Calculated density and formation energy of crystals that contain niobium

The table lists the calculated density and formation energy of 14 crystals that contain niobium, obtained with PBEsol in VASP 6.6.1. The mean atomic mass is not computed but derived from the chemical formula.

```
crystal            density (g/cm³)  mean atomic mass (u)  formation energy (eV/atom)
NbWMo (Fmm2)                 12.83                   124                     -0.0670
Ta3Nb4VC4 (P3m1)             10.49                    84                     -0.5688
NbAg (P4/mmm)                 9.94                   100                      0.2295
TaNbO3 (Cm)                   9.45                    64                     -2.3677
Ta2NbWSe8 (P-1)               8.48                   106                     -0.5272
Nb3V (Fm-3m)                  8.34                    82                      0.0483
ZrNbPb2O6 (P4mm)              8.32                    69                     -2.3037
NbW2MoSi8 (Cmmm)              7.95                    65                     -0.5189
Nb2CrN3 (I4/mmm)              7.79                    47                     -0.9857
HfTaNbSi6 (P2)                7.75                    69                     -0.6244
Zr3NbO8 (Amm2)                6.27                    41                     -3.2586
NbAl6W (P4/mmm)               5.97                    55                     -0.2694
Nb3CoS6 (P6_322)              5.51                    53                     -1.1481
BaNbS3 (P6_3/mmc)             4.85                    65                     -1.5592
```

The density is highest for NbWMo (12.83 g/cm³) and lowest for BaNbS3 (4.85 g/cm³). In general, the density is higher for crystals whose mean atomic mass is higher. BaNbS3 runs against this tendency: its mean atomic mass is higher than that of Nb2CrN3 (65 u vs. 47 u), but its density is lower (4.85 g/cm³ vs. 7.79 g/cm³). Although the atoms of BaNbS3 are heavier than those of Nb2CrN3, they occupy more room (22.360 Å³ against 9.941 Å³ per atom), which makes BaNbS3 the less dense of the two. The same holds for HfTaNbSi6 and TaNbO3: although the mean atomic mass of HfTaNbSi6 (69 u) is higher than that of TaNbO3 (64 u), the density of HfTaNbSi6 (7.75 g/cm³) is lower than that of TaNbO3 (9.45 g/cm³). The lower density of HfTaNbSi6 relative to TaNbO3, despite heavier atoms, follows from its larger volume per atom: 14.779 Å³ for HfTaNbSi6 and 11.311 Å³ for TaNbO3. With almost equal mean atomic mass (64 u vs. 65 u), TaNbO3 and BaNbS3 still differ clearly in density (9.45 g/cm³ vs. 4.85 g/cm³).